Sheets that contain tungsten: electron affinity, mean nearest-neighbour distance and minimum direct gap

Shown below are 6 sheets that contain tungsten with their electron affinity, mean nearest-neighbour distance and minimum direct gap. All values were calculated with r2SCAN+rVV10 using the unnamed plane-wave code.

| crystal | form | electron affinity (eV) | mean nearest-neighbour distance (Å) | minimum direct gap (eV) |
|---|---|---|---|---|
| ZnWO4 | single layer | 3.934 | 1.84 | 4.232 |
| WS2 | parallel, S over S | 3.982 | 2.41 | 1.964 |
| WMoSe4 | single layer | 3.863 | 2.53 | 1.606 |
| Ag2WSe4 | 2 layers | 4.144 | 2.44 | 1.511 |
| WMoTe4 | 3 layers | 3.831 | 2.72 | 1.146 |
| WTe2 | 2 layers | 3.710 | 2.72 | 1.131 |

- The largest minimum direct gap in the table belongs to ZnWO4 (4.232 eV), the smallest to WTe2 (1.131 eV).
- There is a tendency for the mean nearest-neighbour distance to be smaller where the minimum direct gap is larger.
- The trend does not hold everywhere. Compared with Ag2WSe4, WMoSe4 has a larger minimum direct gap (1.606 eV against 1.511 eV), but its mean nearest-neighbour distance is larger (2.53 Å against 2.44 Å).